## Properties of crystals that contain sulfur: bulk modulus, band gap and shear modulus

Listed here are 6 crystals that contain sulfur together with their bulk modulus, band gap and shear modulus. All values were obtained from WC calculations carried out in GPAW.

```
crystal,structure,bulk modulus (GPa),band gap (eV),shear modulus (GPa)
MgS,zinc blende,58.0,3.3,17.89
WS3,ReO3 type,102.9,0.0,42.83
CeS,rock salt,97.3,0.0,50.96
Al2TeSeS,Cc,26.1,2.4,18.41
BaS,rock salt,46.5,2.0,26.51
AlGaTeSeS,Cc,25.4,1.8,18.03
```

- A similar shear modulus, 17.89 GPa for MgS and 18.03 GPa for AlGaTeSeS, does not imply a similar band gap here, since the values are 3.3 eV and 1.8 eV.
- Across the table, the band gap is usually smaller where the shear modulus is higher.
- Compared with AlGaTeSeS, Al2TeSeS has a higher shear modulus (18.41 GPa versus 18.03 GPa) but a larger band gap (2.4 eV versus 1.8 eV), contrary to the general pattern.